This table holds calculated maximum atomic spin moment and gap between filled and empty levels for 6 point defects in crystals that contain oxygen. The method is PBEsol+D3(BJ), and the program is VASP. All structures were first relaxed with PBE. The calculations here then started from them.

```
crystal,crystal structure,defect,max. spin moment of an atom (μB),gap between filled and empty levels (eV)
GeSnO4,Cmmm,"Ge vacancy, cell of 23 atoms",0.47,0.000
Mg2ZnO3,P-3m1,"N-doped, cell of 24 atoms",0.38,0.000
Ge2N2O,Cmc2_1,16.7% H,0.17,0.000
Si3GeO8,P2/m,"Bi-doped, cell of 48 atoms",0.24,0.121
SiO2,P4_12_12,"Si vacancy, cell of 23 atoms",0.76,0.720
NaAlO2,R-3m,"H interstitial, cell of 53 atoms",0.31,1.473
```

Knowing the maximum atomic spin moment of a crystal in this table tells us little about its gap between filled and empty levels. Mean maximum atomic spin moment: 0.29 μB for the 3 crystals that contain germanium, 0.48 μB for all others.